I used the unnamed code with PBE to calculate the mean nearest-neighbour distance, density and formation energy for 18 crystals of space group C2/m. The table gives the values I obtained. The column with the mean atomic mass only depends on the formula, so it is not a calculated result.

| crystal | mean nearest-neighbour distance (Å) | mean atomic mass (u) | density (g/cm³) | formation energy (eV/atom) |
|---|---|---|---|---|
| GaInP2 | 2.63 | 61.6 | 5.341 | 0.00 |
| Ni3RuN | 1.91 | 58.2 | 8.937 | 0.17 |
| AlNi | 2.42 | 42.8 | 5.470 | −0.58 |
| AgHgPd2 | 2.85 | 130.3 | 12.536 | −0.08 |
| CoMo2S4 | 2.33 | 54.2 | 5.902 | −0.63 |
| Zr2N2O | 2.15 | 45.3 | 6.111 | −2.06 |
| NaLuAg8Sb4 | 2.90 | 110.6 | 8.367 | −0.16 |
| Nb2VWO8 | 1.99 | 45.7 | 6.615 | −2.31 |
| Cu2H | 1.91 | 42.7 | 7.999 | 0.13 |
| V2H | 1.79 | 34.3 | 5.905 | −0.15 |
| Ge4Sn | 2.53 | 81.8 | 5.182 | 0.03 |
| Fe4NiPtB6 | 1.98 | 45.2 | 8.879 | −0.25 |
| Zr8CN7 | 2.30 | 52.5 | 7.118 | −1.65 |
| Sc7GaN8 | 2.23 | 31.0 | 4.563 | −1.64 |
| Hf5As5O2 | 2.41 | 108.3 | 10.272 | −1.32 |
| BaSrPd4P4 | 2.56 | 77.5 | 6.922 | −0.80 |
| AlGaW2B2 | 2.17 | 81.0 | 11.424 | −0.22 |
| TiTa2NbO8 | 2.03 | 52.6 | 7.436 | −2.68 |

When I compared the mean atomic mass with the mean nearest-neighbour distance, a higher mean atomic mass was most of the time linked to a larger mean nearest-neighbour distance. For Ni3RuN and AlNi, the relation is reversed. The mean atomic mass of Ni3RuN is higher (58.2 u against 42.8 u), but its mean nearest-neighbour distance is smaller (1.91 Å against 2.42 Å). I found the largest mean nearest-neighbour distance for NaLuAg8Sb4, at 2.90 Å, while the smallest belongs to V2H, at 1.79 Å. The mean atomic mass is almost equal for AlNi (42.8 u) and Cu2H (42.7 u). Their mean nearest-neighbour distance, however, differs clearly: 2.42 Å for AlNi and 1.91 Å for Cu2H.